We start from a table of 10 films that contain nitrogen. The columns give the ionisation energy and mean nearest-neighbour distance, which were obtained from WC calculations run in SIESTA 5.4.2.

```
crystal	crystal structure	film	ionisation energy (eV)	mean nearest-neighbour distance (Å)
Si3N4(0001)	P6_3/m	5.9 Å	6.17	1.68
CdCN2(110)	I-42d	13.8 Å	5.93	1.48
AlIn2N3(100)	–	10 Å, In at the surface	5.22	1.98
FeN(110)	zinc blende	6.0 Å	5.04	1.76
In3As2N(100)	Imm2	6.0 Å	5.01	2.32
Y2Si3N4O3(100)	P-42_1m	3.8 Å	4.94	1.79
Ta3N5(001)	Cmcm	10.2 Å	4.60	1.95
MgSnN2(11-20)	P-6m2	7.5 Å	4.52	2.13
MgZn2N2(11-20)	P-3m1	8.3 Å	4.49	2.06
ScInN2(110)	P4/mmm	9.1 Å	3.82	2.22
```

Of all the crystals listed, Si3N4(0001) has the highest ionisation energy, 6.17 eV, while ScInN2(110) has the lowest, 3.82 eV. Now compare ionisation energy with mean nearest-neighbour distance. On the whole, the crystals with a higher ionisation energy are the ones whose mean nearest-neighbour distance is smaller. Compare In3As2N(100) and MgZn2N2(11-20). In3As2N(100) has the higher ionisation energy, 5.01 eV against 4.49 eV. But its mean nearest-neighbour distance, 2.32 Å, is larger than the 2.06 Å of MgZn2N2(11-20).